Maximum zone-centre phonon frequency without LO shift and volume per atom across crystals that contain indium

For 12 crystals that contain indium, the table gives maximum zone-centre phonon frequency without LO shift and volume per atom. Everything in it was computed with PBE+D3 in CP2K. The mean atomic mass isn't a calculated result. It follows directly from the formula.

```json
[
  {"crystal": "GaInP2 (P3m1)", "max. phonon at Γ, no LO shift (cm⁻¹)": 351.0, "volume per atom (Å³)": 23.303, "mean atomic mass (u)": 61.62},
  {"crystal": "GaIn3Sb2As2 (P-4m2)", "max. phonon at Γ, no LO shift (cm⁻¹)": 232.8, "volume per atom (Å³)": 30.957, "mean atomic mass (u)": 100.94},
  {"crystal": "GaInSe2 (P-6m2)", "max. phonon at Γ, no LO shift (cm⁻¹)": 282.6, "volume per atom (Å³)": 27.665, "mean atomic mass (u)": 85.62},
  {"crystal": "AgInTe2 (I-42d)", "max. phonon at Γ, no LO shift (cm⁻¹)": 167.1, "volume per atom (Å³)": 33.954, "mean atomic mass (u)": 119.47},
  {"crystal": "In2SbP (R3m)", "max. phonon at Γ, no LO shift (cm⁻¹)": 289.4, "volume per atom (Å³)": 30.931, "mean atomic mass (u)": 95.59},
  {"crystal": "Cs2InCuBr6 (Fm-3m)", "max. phonon at Γ, no LO shift (cm⁻¹)": 146.1, "volume per atom (Å³)": 32.429, "mean atomic mass (u)": 92.36},
  {"crystal": "InSb (wurtzite)", "max. phonon at Γ, no LO shift (cm⁻¹)": 173.9, "volume per atom (Å³)": 35.881, "mean atomic mass (u)": 118.29},
  {"crystal": "InCuTe2 (I-42d)", "max. phonon at Γ, no LO shift (cm⁻¹)": 199.6, "volume per atom (Å³)": 30.467, "mean atomic mass (u)": 108.39},
  {"crystal": "AlIn3As3N (P3m1)", "max. phonon at Γ, no LO shift (cm⁻¹)": 667.1, "volume per atom (Å³)": 24.046, "mean atomic mass (u)": 76.28},
  {"crystal": "In2AsP (R3m)", "max. phonon at Γ, no LO shift (cm⁻¹)": 299.4, "volume per atom (Å³)": 27.645, "mean atomic mass (u)": 83.88},
  {"crystal": "Cs2LiInBr6 (Fm-3m)", "max. phonon at Γ, no LO shift (cm⁻¹)": 189.4, "volume per atom (Å³)": 33.836, "mean atomic mass (u)": 86.70},
  {"crystal": "AlGaIn2Sb4 (P-4m2)", "max. phonon at Γ, no LO shift (cm⁻¹)": 306.8, "volume per atom (Å³)": 32.738, "mean atomic mass (u)": 101.67}
]
```

Crystals with a larger volume per atom mostly have a lower maximum zone-centre phonon frequency without LO shift, though not in every case. A case that breaks the pattern is AlGaIn2Sb4. Its volume per atom is larger than that of InCuTe2 (32.738 Å³ vs. 30.467 Å³), and still its maximum zone-centre phonon frequency without LO shift is higher, 306.8 cm⁻¹ against 199.6 cm⁻¹ for InCuTe2. The same thing happens with InSb and Cs2InCuBr6. The volume per atom of InSb is larger than that of Cs2InCuBr6 (35.881 Å³ vs. 32.429 Å³), yet its maximum zone-centre phonon frequency without LO shift is higher (173.9 cm⁻¹ vs. 146.1 cm⁻¹). The mean maximum zone-centre phonon frequency without LO shift is 399.8 cm⁻¹ among the 3 crystals that contain arsenic and 234.0 cm⁻¹ among the remaining ones. The maximum zone-centre phonon frequency without LO shift ranges from 146.1 cm⁻¹ for Cs2InCuBr6 up to 667.1 cm⁻¹ for AlIn3As3N.

Keep in mind that calculations like these don't tell you whether all of these crystals can actually be made. Some of them exist only on paper.